For 8 point defects in crystals that contain magnesium, maximum gap near the Fermi level and maximum atomic spin moment were calculated with PBEsol+D3(BJ) using SIESTA. The results are given below. Atomic positions and cell parameters were taken from a preceding r2SCAN relaxation.

```json
[
  {"crystal": "Mg2SeS", "crystal structure": "R3m", "defect": "In-doped, cell of 28 atoms", "max. gap near the Fermi level (eV)": 1.77, "max. spin moment of an atom (μB)": 0.29},
  {"crystal": "MgZnSe2", "crystal structure": "P3m1", "defect": "Zn vacancy (site 3 of 3), cell of 35 atoms", "max. gap near the Fermi level (eV)": 1.52, "max. spin moment of an atom (μB)": 0.45},
  {"crystal": "MgZn2CdO4", "crystal structure": "R3m", "defect": "Cd vacancy, cell of 31 atoms", "max. gap near the Fermi level (eV)": 0.71, "max. spin moment of an atom (μB)": 0.53},
  {"crystal": "Mg2Cd3Se4S", "crystal structure": "Imm2", "defect": "As-doped, cell of 30 atoms", "max. gap near the Fermi level (eV)": 0.85, "max. spin moment of an atom (μB)": 0.55},
  {"crystal": "MgZn5O6", "crystal structure": "C222", "defect": "Zn vacancy (site 2 of 3), cell of 23 atoms", "max. gap near the Fermi level (eV)": 1.28, "max. spin moment of an atom (μB)": 0.39},
  {"crystal": "SrMg2N2", "crystal structure": "P4mm", "defect": "25% Cu", "max. gap near the Fermi level (eV)": 0.35, "max. spin moment of an atom (μB)": 0.30},
  {"crystal": "MgSiO3", "crystal structure": "R3c", "defect": "Mg vacancy, cell of 39 atoms", "max. gap near the Fermi level (eV)": 5.13, "max. spin moment of an atom (μB)": 0.26},
  {"crystal": "Mg4ZnO5", "crystal structure": "R-3m", "defect": "Zn vacancy, cell of 39 atoms", "max. gap near the Fermi level (eV)": 3.76, "max. spin moment of an atom (μB)": 0.24}
]
```

Of all entries, the Mg vacancy in MgSiO3 has the largest maximum gap near the Fermi level, 5.13 eV, and SrMg2N2 with 25% Cu the smallest, 0.35 eV. Maximum atomic spin moment and maximum gap near the Fermi level tend to move in opposite directions in this table. The Zn vacancy in MgZnSe2 and SrMg2N2 with 25% Cu deviate from this tendency. The Zn vacancy in MgZnSe2 has the larger maximum atomic spin moment of the two (0.45 μB against 0.30 μB), yet its maximum gap near the Fermi level is larger than that of SrMg2N2 with 25% Cu (1.52 eV against 0.35 eV).